Calculations with PBE in Quantum ESPRESSO 7.5 were carried out for 9 crystals that contain aluminium, and the resulting maximum zone-centre phonon frequency without LO shift, transverse speed of sound and estimated Vickers hardness are collected below.

```
crystal      structure  max. phonon at Γ, no LO shift (cm⁻¹)  transverse speed of sound (km/s)  estimated Vickers hardness (GPa)
Al2GaAs2P        I-4m2                                405.11                              3.39                                 6
Al4AsP3           Amm2                                417.92                              4.12                                 7
Al4As3P           Amm2                                390.10                              3.55                                 6
GaAl3N4          P-43m                                693.11                              5.41                                17
Al2PN              R3m                                627.75                              4.42                                 8
Al3As2P           P3m1                                419.68                              3.64                                 6
AlAs       zinc blende                                346.40                              3.33                                 6
AlB2SbP2          P3m1                                690.18                              4.43                                11
AlGaInAs3         P3m1                                344.93                              2.63                                 5
```

The transverse speed of sound and the maximum zone-centre phonon frequency without LO shift tend to rise together, with a higher transverse speed of sound usually accompanied by a higher maximum zone-centre phonon frequency without LO shift. One departure from this is found for Al4AsP3 compared with Al3As2P. The transverse speed of sound is higher for Al4AsP3 (4.12 km/s against 3.64 km/s), but the maximum zone-centre phonon frequency without LO shift is lower (417.92 cm⁻¹ against 419.68 cm⁻¹). The 6 crystals that contain arsenic have a mean maximum zone-centre phonon frequency without LO shift of 387.36 cm⁻¹, the others one of 670.35 cm⁻¹. Values of the maximum zone-centre phonon frequency without LO shift range from 344.93 cm⁻¹ for AlGaInAs3 to 693.11 cm⁻¹ for GaAl3N4.